# Boron-doped crystals: distance to the site's neighbours and substitution energy

The following table contains calculated values of distance to the site's neighbours and substitution energy for 9 boron-doped crystals. The calculations were carried out in UPET with PET-MAD-S 1.6.

```
crystal	crystal structure	defect	mean distance to neighbours (Å)	substitution energy (eV)
ZnSiN2	R3m	B-doped, cell of 28 atoms	1.41	1.75
Hf3CN2	P-3m1	B-doped, cell of 24 atoms	2.29	0.98
TiTaAl8	P2/m	B-doped, cell of 40 atoms	2.88	1.51
SiC	I4/mmm	B-doped, +2% biaxial strain in the (001) plane, cell of 32 atoms	2.06	0.90
Zr2W2C3	R3m	B-doped, cell of 28 atoms	2.28	0.32
Si2GeC	P3m1	B-doped, cell of 48 atoms	2.06	-0.59
Cu2HgSiTe4	I-42m	B-doped, cell of 32 atoms	2.32	0.92
SiGe5	I-4m2	B-doped, cell of 30 atoms	2.14	0.61
Cu2HgSiSe4	I-4	B-doped, cell of 32 atoms	2.11	1.05
```

The highest substitution energy in the table is found for B-doped ZnSiN2 (1.75 eV), and the lowest substitution energy for B-doped Si2GeC (-0.59 eV). If the distance to the site's neighbours and the substitution energy of the crystals are compared, no clear pattern is found. A mean substitution energy of 0.40 eV is found for the 4 crystals that contain carbon, and one of 1.17 eV for all the others.

Only neutral defects are treated, and each energy is given relative to the pure elements with which atoms are exchanged.